## Calculated formation energy, density and band gap for crystals of space group I4mm

Below are 15 crystals of space group I4mm. For each, the table gives formation energy, density and band gap as calculated with r2SCAN in VASP. Makeability is not shown here. Some entries are crystals that exist only on paper.

```
crystal         formation energy (eV/atom)  density (g/cm³)  band gap (eV)
MnFe2CoNi6Pd6                       −0.109            9.901          0.000
CdPb2Te2Se                          −0.503            7.709          0.000
SrNi2BiP                            −0.567            7.291          0.000
TaNbS5                              −0.622            3.021          0.000
HfTaNbN3                            −1.418           12.351          0.000
CrW3O12                             −2.022            6.019          0.000
CeCuPbO4                            −2.107            7.762          0.000
ZrTiGe2O6                           −2.389            4.710          1.853
ZrHfN2O                             −2.473            5.961          2.190
Ti2SnPbO6                           −2.545            6.470          1.387
BaTa2Al2Pb3O12                      −2.676            9.148          2.023
BaMg3Nb2Al2O12                      −2.903            4.156          1.288
BaCa3Nb2Al2O12                      −3.237            4.817          1.267
BaSr3Nb2Al2O12                      −3.269            5.638          0.772
BaHf2PbO6                           −3.301            9.256          3.986
```

Band gap and formation energy tend to move in opposite directions. Where the band gap is larger, the formation energy is mostly lower. An example that breaks the trend is ZrHfN2O, whose band gap of 2.190 eV is larger than the 0.772 eV of BaSr3Nb2Al2O12, but whose formation energy of −2.473 eV/atom is higher than the −3.269 eV/atom of BaSr3Nb2Al2O12. Split the table by whether the crystals contain oxygen. The 10 that do have a mean band gap of 1.477 eV. The others average 0.000 eV. The series BaMg3Nb2Al2O12 1.288 eV, BaCa3Nb2Al2O12 1.267 eV, BaSr3Nb2Al2O12 0.772 eV replaces one element by the next one down its group. The band gap decreases every time.